The maximum atomic spin moment and formation energy of 7 crystals of four elements were calculated with PBEsol by means of Quantum ESPRESSO. The values are reported in the table below. It should be borne in mind that the mean atomic mass is determined by the chemical formula alone and was not calculated.

\begin{tabular}{lrrrr}
\hline
crystal & structure & mean atomic mass (u) & max. spin moment of an atom (μB) & formation energy (eV/atom) \\
\hline
Li2CrCoO4 & C2/m & 23.6 & 2.21 & -1.85 \\
Ti2MnCuO6 & R3 & 31.0 & 3.08 & -2.29 \\
FeCuBC & Amm2 & 35.6 & 1.06 & 0.33 \\
ZnCd2NiF8 & Immm & 41.7 & 1.64 & -2.02 \\
CoNiPd2O4 & P2/m & 49.3 & 0.55 & -0.82 \\
Cd2Fe3Co3C2 & P4mm & 59.3 & 1.53 & 0.09 \\
Mn3Sn2IN & R3m & 77.6 & 1.53 & 0.05 \\
\hline
\end{tabular}

Among the crystals listed, Ti2MnCuO6 has the largest maximum atomic spin moment, at 3.08 μB, whereas the smallest maximum atomic spin moment, 0.55 μB, belongs to CoNiPd2O4. A tendency is seen for the formation energy to decrease as the maximum atomic spin moment increases: crystals with a larger maximum atomic spin moment mostly show a lower formation energy. Comparison of Cd2Fe3Co3C2 with CoNiPd2O4 shows a departure from this pattern. The maximum atomic spin moment of Cd2Fe3Co3C2 is larger (1.53 μB compared with 0.55 μB), whereas its formation energy is higher (0.09 eV/atom compared with −0.82 eV/atom).